I ran PET-OMat-S+D3(BJ) calculations in UPET on 12 crystals of space group P3m1 that contain bismuth to get their bulk modulus, lattice parameter a, elastic constant C11 and Young's modulus. The table gives the results.

```json
[
  {"crystal": "LuCuBiI", "bulk modulus (GPa)": 33, "a (Å)": 4.4608, "C11 (GPa)": 39, "Young's modulus (GPa)": 6},
  {"crystal": "Be2BiI", "bulk modulus (GPa)": 25, "a (Å)": 4.1300, "C11 (GPa)": 66, "Young's modulus (GPa)": 36},
  {"crystal": "Bi3Te2Se", "bulk modulus (GPa)": 38, "a (Å)": 4.3587, "C11 (GPa)": 65, "Young's modulus (GPa)": 42},
  {"crystal": "Bi6TeSe5", "bulk modulus (GPa)": 38, "a (Å)": 4.2384, "C11 (GPa)": 64, "Young's modulus (GPa)": 45},
  {"crystal": "Bi5SbTe7Se2", "bulk modulus (GPa)": 38, "a (Å)": 4.3229, "C11 (GPa)": 67, "Young's modulus (GPa)": 46},
  {"crystal": "BiSbSe2", "bulk modulus (GPa)": 37, "a (Å)": 4.1527, "C11 (GPa)": 71, "Young's modulus (GPa)": 47},
  {"crystal": "Bi2TeSe", "bulk modulus (GPa)": 42, "a (Å)": 4.3256, "C11 (GPa)": 68, "Young's modulus (GPa)": 48},
  {"crystal": "BiSbS2", "bulk modulus (GPa)": 39, "a (Å)": 4.0319, "C11 (GPa)": 81, "Young's modulus (GPa)": 49},
  {"crystal": "NaLi5Bi2", "bulk modulus (GPa)": 27, "a (Å)": 4.7458, "C11 (GPa)": 65, "Young's modulus (GPa)": 49},
  {"crystal": "Ga5InBi3As3", "bulk modulus (GPa)": 49, "a (Å)": 4.3033, "C11 (GPa)": 81, "Young's modulus (GPa)": 59},
  {"crystal": "CaMg2BiAs", "bulk modulus (GPa)": 45, "a (Å)": 4.5198, "C11 (GPa)": 84, "Young's modulus (GPa)": 71},
  {"crystal": "CaMg2BiP", "bulk modulus (GPa)": 49, "a (Å)": 4.4496, "C11 (GPa)": 90, "Young's modulus (GPa)": 76}
]
```

In this set the Young's modulus does not follow the lattice parameter a in any clear way. The lattice parameter a hardly differs between LuCuBiI (4.4608 Å) and CaMg2BiP (4.4496 Å), while the Young's modulus does, 6 GPa against 76 GPa.